For 8 crystals of space group P-6m2 that contain nitrogen we calculated mean nearest-neighbour distance, maximum zone-centre phonon frequency without LO shift and minimum optical phonon frequency with PBE+D3(BJ), using VASP 6.6.1, and collected the results in the table. The mean atomic mass needs no calculation, since the formula already fixes it.

| crystal | mean nearest-neighbour distance (Å) | mean atomic mass (u) | max. phonon at Γ, no LO shift (cm⁻¹) | min. optical phonon at Γ (cm⁻¹) |
|---|---|---|---|---|
| B4PN3 | 1.57 | 14.53 | 1659.39 | -481.8 |
| AlGaB2N4 | 1.68 | 21.79 | 1171.41 | -234.9 |
| Al2B2AsPN2 | 1.85 | 26.19 | 1010.66 | -102.3 |
| AlPN2 | 1.81 | 21.49 | 842.83 | -427.4 |
| AlGa5N6 | 1.85 | 38.30 | 783.58 | -31.0 |
| InBSbN | 2.11 | 65.35 | 774.77 | -162.6 |
| InBPN | 1.97 | 42.65 | 743.47 | -138.4 |
| ZnSiN2 | 1.81 | 30.37 | 718.64 | -224.0 |

Of all entries, AlGa5N6 has the highest minimum optical phonon frequency (-31.0 cm⁻¹) and B4PN3 the lowest minimum optical phonon frequency (-481.8 cm⁻¹). There is a tendency for the minimum optical phonon frequency to be higher in crystals whose mean nearest-neighbour distance is larger. Compare InBSbN with AlGa5N6. With 2.11 Å, InBSbN has a larger mean nearest-neighbour distance than AlGa5N6 (1.85 Å), and still its minimum optical phonon frequency of -162.6 cm⁻¹ is lower than that of AlGa5N6, which is -31.0 cm⁻¹. Negative values in the phonon table should be read as imaginary frequencies. If one appears, the structure as set up here is not stable.